# Mean nearest-neighbour distance and net spin moment per atom across a set of crystals of four elements

For this report, 19 crystals of four elements were studied. Their mean nearest-neighbour distance and net spin moment per atom, as calculated with PBE in the unnamed plane-wave code, are shown in the table. Unlike the other columns, the mean atomic mass was not calculated in the runs but simply worked out from the formula.

```
crystal,structure,mean nearest-neighbour distance (Å),mean atomic mass (u),net moment per atom (μB)
Fe2P3H3O9,P6_3/m,1.542,21,0.59
Ta2VMoO8,Cm,1.927,53,0.25
YTiAl2O6,Imm2,1.934,29,0.10
CaLiTiH6,F-43m,1.935,11,0.11
NaCo5O3F5,Cm,1.976,33,1.07
FeCuSn2O6,R3,2.033,45,0.50
Ba4FeNiO8,Pc,2.040,57,0.43
ZrTi3CrN5,I4mm,2.075,36,0.23
La2ScFeO6,P-6m2,2.083,47,0.43
Sr2TiRuO6,I4/m,2.107,42,0.20
SrRu2PbO6,Pmma,2.110,59,0.38
Mn6InAuC2,P4/mmm,2.133,67,1.44
CaLaRu2O6,Fm-3m,2.138,48,0.28
Hf2Co3Pt3B2,P4mm,2.178,114,0.06
Gd4Lu3ScO12,P-1,2.191,70,1.40
Zn2CrAl3S8,R-3m,2.371,37,0.21
TiCo6Si3Sn3,P3m1,2.466,65,0.04
CrAlFeSb,P2_1,2.543,64,0.99
Mn2Rh2Bi3Sb,Pm,2.728,133,0.00
```

Among these crystals, the net spin moment per atom is largest for Mn6InAuC2 (1.44 μB) and smallest for Mn2Rh2Bi3Sb (0.00 μB). Comparing the net spin moment per atom with the mean nearest-neighbour distance does not show a clear pattern in this table. The 5 crystals that contain titanium have a mean net spin moment per atom of 0.14 μB, while the others have a mean net spin moment per atom of 0.57 μB.